## Calculated maximum zone-centre phonon frequency without LO shift, minimum optical phonon frequency and density for crystals that contain tin

We calculated maximum zone-centre phonon frequency without LO shift, minimum optical phonon frequency and density for 8 crystals that contain tin. All values come from PET-MAD-S 1.6 calculations carried out in UPET.

```
crystal,structure,"max. phonon at Γ, no LO shift (cm⁻¹)",min. optical phonon at Γ (cm⁻¹),density (g/cm³)
Hf2SiSn,P2_1/m,371,81,10.61
SnPbTeS,P4/mmm,100,-148,6.75
Sn2Bi2Te5,Cm,125,11,6.73
MgSn3,P6_3/mmc,150,-39,6.20
Sc2CuSn,F-43m,211,87,5.83
CsRbSnI5F,Imm2,509,-30,4.29
Si4SnC5,Cm,857,157,4.25
Si6GeSn,R3m,478,100,3.38
```

There is a general tendency for a higher maximum zone-centre phonon frequency without LO shift to go with a lower density. The comparison of Hf2SiSn with Sn2Bi2Te5 runs against the tendency: the maximum zone-centre phonon frequency without LO shift of Hf2SiSn is higher (371 cm⁻¹ against 125 cm⁻¹), whereas its density is higher (10.61 g/cm³ against 6.73 g/cm³). Among these crystals, Hf2SiSn has the highest density, 10.61 g/cm³, and Si6GeSn has the lowest, 3.38 g/cm³. Imaginary phonon frequencies are written as negative numbers in the following table, and any structure with such a frequency is not stable in the form considered.